### Crystals that contain oxygen: minimum direct gaps

We use GPAW 26.7.0 to calculate, with PBEsol, the minimum direct gaps of 9 crystals that contain oxygen. The table collects the results. LDA supplies the relaxed structures on which these calculations rest. The formula gives the mean atomic mass directly, independent of the calculations.

```
crystal	structure	minimum direct gap (eV)	mean atomic mass (u)
Si2GeO6	C222	4.830	24.98
TiO2	fluorite	1.870	26.62
TiO2	rutile	1.902	26.62
ScInO3	P3m1	2.381	41.55
ScGaIn2O6	R3	2.683	44.03
TaGaO4	P3_121	4.766	52.44
LuScO3	P3m1	3.929	53.58
Lu2ScGaO6	P-6m2	2.881	56.06
LaTaO4	Cmc2_1	3.333	63.98
```

Si2GeO6 has the largest minimum direct gap in the table, 4.830 eV, and TiO2 (fluorite) has the smallest minimum direct gap, 1.870 eV. Knowing the mean atomic mass of a crystal in this table tells us little about its minimum direct gap.